## Calculated band gap and effective electron mass for crystals that contain indium

Here we have 9 crystals that contain indium, and the table gives their band gap and effective electron mass as we calculate them with PBEsol in SIESTA. We don't relax the structures in these runs. That step uses r2SCAN, a different method, and happens first.

| crystal | structure | band gap (eV) | electron mass (mₑ) |
|---|---|---|---|
| GaIn3O6 | R3 | 1.251 | 0.2 |
| ScInN2 | P3m1 | 1.500 | 0.2 |
| LiInSnO4 | Pmc2_1 | 1.928 | 0.3 |
| AlInO3 | R3c | 2.400 | 0.3 |
| K2InBO4 | F-43m | 1.981 | 0.4 |
| Sc2GaInO6 | R3 | 3.189 | 0.4 |
| Sc2Al3InN6 | Cm | 1.670 | 0.6 |
| In6FeOs | Pmn2_1 | 0.308 | 0.8 |
| AlInAg2W4O16 | P2 | 2.071 | 2.8 |

Among these crystals, 3 contain aluminium. Their effective electron mass averages 1.2 mₑ, compared with 0.4 mₑ for the others. Knowing the band gap of a crystal here tells us little about its effective electron mass.